### Crystals of space group Immm that contain sulfur: calculated Drude plasma energy, product of resistivity and mean free path and volume per atom

For 6 crystals of space group Immm that contain sulfur, the Drude plasma energy, product of resistivity and mean free path and volume per atom listed in the table are results of calculations carried out with VASP at the PBEsol level. The column of mean atomic masses derives from the formulas and not from the calculations.

```
crystal	Drude plasma energy (eV)	resistivity × mean free path (×10⁻¹⁶ Ω m²)	volume per atom (Å³)	mean atomic mass (u)
ScMn2S3	3.87	17.1	16.5	41.8
Sc2MnS3	4.69	12.4	16.8	40.2
Y3Se2S	5.29	13.6	22.2	76.1
LaSc2S3	5.40	11.0	19.6	54.2
La2ScS3	5.42	11.4	22.0	69.8
Y3SeS2	5.84	12.0	21.2	68.3
```

At one end of the range of volumes per atom stands Y3Se2S with 22.2 Å³, at the other ScMn2S3 with 16.5 Å³. The data suggest that the mean atomic mass is generally higher in crystals whose volume per atom is larger. One pair that goes against it is Sc2MnS3 and ScMn2S3. Although Sc2MnS3 has the larger volume per atom, 16.8 Å³ compared with 16.5 Å³, its mean atomic mass of 40.2 u is lower than the 41.8 u of ScMn2S3.